Table of c-axis product of resistivity and mean free path and Grüneisen parameter for crystals of space group I4/mmm that contain arsenic

Listed below are 8 crystals of space group I4/mmm that contain arsenic with their c-axis product of resistivity and mean free path and Grüneisen parameter, as obtained from PBEsol calculations in VASP.

| crystal | c-axis product of resistivity and mean free path (×10⁻¹⁶ Ω m²) | Grüneisen parameter at 300 K |
|---|---|---|
| TaAs2 | 7.593 | 2.138 |
| LaRu2As2 | 9.626 | 2.291 |
| CaPd2As2 | 10.306 | 2.273 |
| SrPd2As2 | 11.060 | 2.312 |
| CaFe2As2 | 13.666 | 1.536 |
| SrRu2As2 | 17.835 | 1.387 |
| BaRu2As2 | 30.908 | 1.277 |
| BaFe2As2 | 31.823 | 1.213 |

Across the table, the Grüneisen parameter ranges from 1.213 for BaFe2As2 to 2.312 for SrPd2As2. The table shows a tendency for the c-axis product of resistivity and mean free path to be smaller in crystals whose Grüneisen parameter is larger. An exception is SrPd2As2: its Grüneisen parameter is larger than that of TaAs2 (2.312 against 2.138), but its c-axis product of resistivity and mean free path is larger (11.060 ×10⁻¹⁶ Ω m² against 7.593 ×10⁻¹⁶ Ω m²).